### The electron affinity and band gap of sheets that contain gallium

Set out below are the electron affinity and band gap of 6 sheets that contain gallium. Every value was calculated with GPAW, using r2SCAN. Before these calculations, the structures were relaxed using PBE+D3(BJ).

\begin{tabular}{lrrr}
\hline
crystal & form & electron affinity (eV) & band gap (eV) \\
\hline
Ga2SeS & 2 layers & 3.685 & 2.180 \\
GaSe & 4 layers & 3.900 & 1.600 \\
AlGaCl6 & 2 layers & 3.911 & 4.326 \\
GaS & 4 layers & 3.940 & 2.017 \\
GaTe & turned 180°, Te over Ga & 4.018 & 1.100 \\
GaCuBr4 & 2 layers & 4.855 & 0.469 \\
\hline
\end{tabular}

The electron affinity ranges from 3.685 eV for Ga2SeS to 4.855 eV for GaCuBr4. There is a general tendency for the electron affinity to be smaller in those crystals whose band gap is larger. The tendency does not hold for AlGaCl6 and Ga2SeS. Although the band gap of AlGaCl6 is larger (4.326 eV as against 2.180 eV), its electron affinity of 3.911 eV is larger than the 3.685 eV of Ga2SeS.